### Point defects in crystals that contain aluminium: maximum atomic spin moment and gap between filled and empty levels

Calculated values (SCAN, VASP) of the maximum atomic spin moment and gap between filled and empty levels for 8 point defects in crystals that contain aluminium follow. The geometries come from a prior relaxation with PBEsol.

```
crystal    crystal structure                                               defect  max. spin moment of an atom (μB)  gap between filled and empty levels (eV)
Al2GaInN4                 Pm                           Hg-doped, cell of 32 atoms                             0.320                                      0.00
ScAl3O6                P-3m1                         Sc vacancy, cell of 39 atoms                             0.370                                      0.00
Al2GaInO6                 R3                         Ga vacancy, cell of 39 atoms                             0.484                                      0.00
Al3InN4                P-43m                         In vacancy, cell of 31 atoms                             0.488                                      0.90
ScAl2GaN4                 Pm  N vacancy (next to 3 Al and 1 Ga), cell of 31 atoms                             0.104                                      0.36
Y2ScAlO6               P-6m2                    Li interstitial, cell of 31 atoms                             0.190                                      0.00
Li2AlFeO4             Pmn2_1                            S-doped, cell of 32 atoms                             4.057                                      1.79
Al3NO3                  R-3m                     N interstitial, cell of 29 atoms                             0.505                                      1.81
```

Compare the Ga vacancy in Al2GaInO6 and the In vacancy in Al3InN4: maximum atomic spin moment 0.484 μB and 0.488 μB, gap between filled and empty levels 0.00 eV and 0.90 eV. Similar in one, clearly apart in the other. The tendency is clear but not strict: a larger maximum atomic spin moment usually means a larger gap between filled and empty levels.

Compare the Sc vacancy in ScAl3O6 with the N vacancy in ScAl2GaN4: maximum atomic spin moment 0.370 μB against 0.104 μB, gap between filled and empty levels 0.00 eV against 0.36 eV. The maximum atomic spin moment of the Sc vacancy in ScAl3O6 is larger, yet its gap between filled and empty levels is smaller. The 3 crystals that contain gallium have a mean gap between filled and empty levels of 0.12 eV, the others one of 0.90 eV.